Calculated with rSCAN in GPAW, the density of states near the Fermi level and formation energy of 13 crystals that contain tungsten are collected in the table below.

```
crystal	structure	DOS within 0.2 eV of the Fermi level (states/eV per atom)	formation energy (eV/atom)
WN	wurtzite	0.7	-0.160
VW2N3	P-6m2	0.5	-0.620
AlW	WC type	0.6	0.002
WN	zinc blende	0.9	0.135
TiTaW2	Heusler	1.1	0.005
Cu2W	P6/mmm	0.9	0.409
WN	rock salt	0.6	0.255
WP	WC type	0.4	-0.455
TaNbW2	Heusler	0.7	-0.064
TiAlWMo	P4mm	0.5	-0.221
TiTaAlW	P4mm	0.5	-0.251
WSi2	I4/mmm	0.1	-0.294
WN	WC type	0.5	-0.193
```

Of all entries, Cu2W has the highest formation energy, at 0.409 eV/atom, and VW2N3 the lowest, at -0.620 eV/atom. As a rule, a higher density of states near the Fermi level goes with a higher formation energy in this table, though not in every case. WN (wurtzite) and AlW go against this tendency. The density of states near the Fermi level of WN (wurtzite) is higher (0.7 states/eV per atom against 0.6 states/eV per atom), but its formation energy is lower (-0.160 eV/atom against 0.002 eV/atom). The comparison of VW2N3 with WSi2 gives one more exception. Here VW2N3 shows the higher density of states near the Fermi level, 0.5 states/eV per atom against 0.1 states/eV per atom, whereas its formation energy of -0.620 eV/atom is lower than the value of -0.294 eV/atom for WSi2.